We ran MACE-MPA-0+D3(BJ) calculations in MACE for 8 crystals of space group Imm2 and report their density and volume per atom in the following table. Unlike the other columns, the mean atomic mass is simply worked out from the formula.

| crystal | density (g/cm³) | mean atomic mass (u) | volume per atom (Å³) |
|---|---|---|---|
| Ag2Bi2SO3 | 8.17 | 89.22 | 18.135 |
| AlGa2Sb3 | 5.12 | 88.62 | 28.752 |
| AlIn4As5 | 5.22 | 86.09 | 27.363 |
| GaIn4As4N | 5.75 | 84.27 | 24.352 |
| Ge3Sn3N8 | 7.01 | 49.01 | 11.614 |
| Si2GeSn3N8 | 6.46 | 42.64 | 10.958 |
| ScAlInN3 | 5.88 | 38.13 | 10.767 |
| Mg3Be2O5 | 2.95 | 17.09 | 9.629 |

The largest volume per atom belongs to AlGa2Sb3, at 28.752 Å³. The smallest belongs to Mg3Be2O5, at 9.629 Å³. As a rule, the volume per atom tends to be larger where the mean atomic mass is higher.

Against the tendency, the volume per atom of Ag2Bi2SO3 is smaller than that of AlIn4As5 (18.135 Å³ against 27.363 Å³), even though Ag2Bi2SO3 has the higher mean atomic mass (89.22 u against 86.09 u). Compare Ag2Bi2SO3 (mean atomic mass 89.22 u, volume per atom 18.135 Å³) with AlGa2Sb3 (mean atomic mass 88.62 u, volume per atom 28.752 Å³): close in the first, clearly apart in the second. Averaged over the 3 crystals that contain aluminium, the volume per atom is 22.294 Å³. For the rest it is 14.938 Å³.